In this example we computed the surface energy and mean nearest-neighbour distance of 10 films that contain titanium. Every calculation used PET-OMat-S and was run in UPET.

| crystal | crystal structure | film | surface energy (J/m²) | mean nearest-neighbour distance (Å) |
|---|---|---|---|---|
| TiWGe(10-10) | P-62m | 12.1 Å | 2.1 | 2.578 |
| Ti5Te4(001) | I4/m | 5.6 Å | 0.9 | 2.724 |
| TiGe2(001) | Fddd | 10.9 Å | 1.3 | 2.616 |
| Hf2TiC3(10-10) | P-3m1 | 8.3 Å | 3.5 | 2.134 |
| Ti2In5(100) | P4/mbm | 14.9 Å | 1.0 | 2.956 |
| Ti2AlGa(110) | P4/mmm | 4.0 Å | 1.4 | 2.748 |
| Ti2Sb(001) | I4/mmm | 14.8 Å | 0.8 | 2.790 |
| TiAg(100) | P4/nmm | 10.1 Å | 1.5 | 2.794 |
| HfTiC2(10-10) | R-3m | 4.6 Å | 3.7 | 2.085 |
| TiSi(001) | Pnma | 7.4 Å | 2.3 | 2.466 |

The largest mean nearest-neighbour distance in the table belonged to Ti2In5(100), with 2.956 Å, and the smallest to HfTiC2(10-10), with 2.085 Å. As a rule, a higher surface energy went along with a smaller mean nearest-neighbour distance in this table. The rule was a tendency, and it had exceptions. The trend breaks for TiAg(100) and Ti5Te4(001). Although the surface energy of TiAg(100) is higher (1.5 J/m², compared with 0.9 J/m² for Ti5Te4(001)), the mean nearest-neighbour distance of TiAg(100) is larger (2.794 Å, compared with 2.724 Å).